# Films that contain indium: calculated surface energy and mean nearest-neighbour distance

The surface energy and mean nearest-neighbour distance of 14 films that contain indium are listed in the table below. All values were calculated at the PET-OMat-S+D3(BJ) level with UPET.

```
crystal            crystal structure    film  surface energy (J/m²)  mean nearest-neighbour distance (Å)
InAgAsI(11-20)                   R3m   6.5 Å                  0.429                                 2.64
InSb(11-20)                 wurtzite   9.2 Å                  0.493                                 2.84
InAlSb2(11-20)                   R3m   9.0 Å                  0.607                                 2.71
AlGaIn3As5(010)                   Cm   4.2 Å                  0.623                                 2.49
GaIn2SbAs2(010)                   Cm   6.4 Å                  0.634                                 2.57
GaIn5As6(010)                     Cm  13.0 Å                  0.665                                 2.58
CuInS2(110)                    I-42d   5.8 Å                  0.668                                 2.29
GaInAg2Se4(100)                  I-4   6.0 Å                  0.682                                 2.45
Ga4InSbAs4(11-20)                R3m   6.2 Å                  0.720                                 2.50
Al3InAs4(010)                     Cm  10.2 Å                  0.864                                 2.47
GaInN2(11-20)                   P3m1   8.4 Å                  1.563                                 1.97
ScInN2(11-20)                   P3m1   3.5 Å                  1.595                                 2.03
Hf2InPt2Sb(110)                I-42d   6.7 Å                  2.010                                 2.70
Al2InN3(11-20)                  P3m1   4.9 Å                  2.058                                 1.88
```

A higher surface energy is generally accompanied by a smaller mean nearest-neighbour distance, although the trend is not strict. Contrary to this tendency, Hf2InPt2Sb(110) has a higher surface energy than CuInS2(110) (2.010 J/m² against 0.668 J/m²), while its mean nearest-neighbour distance is larger (2.70 Å against 2.29 Å).